## Crystals that contain antimony: birefringence and longitudinal speed of sound

Listed below are the birefringence and longitudinal speed of sound of 6 crystals that contain antimony. All values were obtained from calculations with PBE in VASP 6.6.1.

```
crystal                birefringence, extraordinary less ordinary index  longitudinal speed of sound (km/s)
Li2TaSbO6 (P4/m)                                                  0.008                                6.91
Li2TaSbO6 (R3)                                                    0.057                                6.55
BSb (zinc blende)                                                 0.000                                5.93
Ti4Co4Sb3As (P-43m)                                               0.000                                5.85
TaFeSb (half-Heusler)                                             0.000                                5.11
KSbO3 (R-3)                                                      -0.207                                4.99
```

A higher longitudinal speed of sound tends to go with a higher birefringence in this table. This does not hold for Li2TaSbO6 (P4/m) and Li2TaSbO6 (R3). The longitudinal speed of sound of Li2TaSbO6 (P4/m) is higher (6.91 km/s against 6.55 km/s), but its birefringence is lower (0.008 against 0.057).